Distance to the site's neighbours and change in volume per atom of point defects in crystals that contain carbon

The table lists the distance to the site's neighbours and change in volume per atom of 13 point defects in crystals that contain carbon. All values were calculated with PET-OMat-S in UPET.

| crystal | crystal structure | defect | mean distance to neighbours (Å) | change in volume (%) |
|---|---|---|---|---|
| NbVCN | R3m | B-doped, cell of 28 atoms | 2.1784 | 0.5 |
| Ta5NbC6 | P2/m | 16.7% P | 2.4899 | 7.8 |
| Zr2Ti2C3N | R3m | 12.5% Nb | 2.2454 | 0.6 |
| TaC | rock salt | Nb-doped, cell of 32 atoms | 2.2633 | 0.1 |
| TaNbC2 | P-3m1 | Bi-doped, cell of 32 atoms | 2.3607 | 2.8 |
| TaNbCN | P3m1 | B-doped, cell of 36 atoms | 2.2845 | 0.6 |
| Ti3C2F | P-4m2 | P-doped, cell of 24 atoms | 2.3874 | 3.9 |
| TaNbC | P3m1 | 11.1% Pb | 2.5230 | 1.6 |
| In2CS | R3m | 25% Hg | 2.2620 | 1.9 |
| WSiC2 | P3m1 | N-doped, cell of 32 atoms | 1.9488 | −0.9 |
| SiC2N4 | Pn-3m | 12.5% Sn | 2.0149 | −0.7 |
| HfNbAlC | P-6m2 | 25% Zr | 2.2775 | 2.1 |
| Zr3MoC4 | C2/m | 8.33% Sc | 2.3066 | −0.4 |

Where the distance to the site's neighbours was larger, the change in volume per atom was mostly larger too. An example that did not follow was Zr3MoC4 with 8.33% Sc against In2CS with 25% Hg. The distance to the site's neighbours was 2.3066 Å for Zr3MoC4 with 8.33% Sc and 2.2620 Å for In2CS with 25% Hg, yet the change in volume per atom of Zr3MoC4 with 8.33% Sc (−0.4 %) was smaller than that of In2CS with 25% Hg (1.9 %). The change in volume per atom ranged from −0.9 % for N-doped WSiC2 to 7.8 % for Ta5NbC6 with 16.7% P.